### Change in volume per atom and density of states near the Fermi level of point defects in crystals that contain carbon

Using the unnamed code with PBEsol, change in volume per atom and density of states near the Fermi level were calculated for 18 point defects in crystals that contain carbon. The table gives the results.

| crystal | crystal structure | defect | change in volume (%) | DOS within 0.4 eV of the Fermi level (states/eV per atom) |
|---|---|---|---|---|
| Ti8C5 | R-3m | B-doped, cell of 26 atoms | 1.29 | 0.53 |
| TaC | rock salt | Rh-doped, cell of 32 atoms | -0.30 | 0.36 |
| VGaC2 | P3m1 | Ge-doped, cell of 32 atoms | -0.04 | 0.39 |
| NbC | rock salt | S-doped, cell of 54 atoms | 1.63 | 0.37 |
| Hf2Ti3CN4 | R-3m | W-doped, cell of 40 atoms | 0.18 | 0.36 |
| Mn6AlCuC2 | P4/mmm | Ti-doped, cell of 40 atoms | 0.79 | 0.86 |
| Nb4WCN4 | P3m1 | P-doped, cell of 40 atoms | 2.07 | 0.21 |
| Sc2C | CdI2 type | 5.56% Ge | 1.91 | 0.84 |
| Ti3Ta3Al2C4 | P-3m1 | Nb-doped, cell of 48 atoms | 0.05 | 0.31 |
| Zr8C3N5 | Cm | 10% O | 0.09 | 0.27 |
| Si3Ge2Sn2C3 | R3m | 12.5% In | 1.01 | 0.12 |
| Hf4TiC5 | R-3m | 20% B | 2.24 | 0.18 |
| GaMo2C | P6_3/mmc | Sn-doped, cell of 32 atoms | 1.51 | 0.60 |
| HfWGeC | R3m | B-doped, cell of 28 atoms | 0.53 | 0.41 |
| Ti5Al2C3 | R-3m | Zn-doped, cell of 40 atoms | -0.07 | 0.39 |
| Ti6CN5 | C2/m | 10% O | 0.26 | 0.38 |
| Ti2SnC | P6_3/mmc | Sb-doped, +1.6% biaxial strain in the (0001) plane, cell of 32 atoms | -0.25 | 0.51 |
| TiNbCN | R3m | Hf-doped, cell of 28 atoms | 1.67 | 0.33 |

The density of states near the Fermi level ranges from 0.12 states/eV per atom for Si3Ge2Sn2C3 with 12.5% In to 0.86 states/eV per atom for Ti-doped Mn6AlCuC2. The density of states near the Fermi level and the change in volume per atom do not follow each other in any clear way here.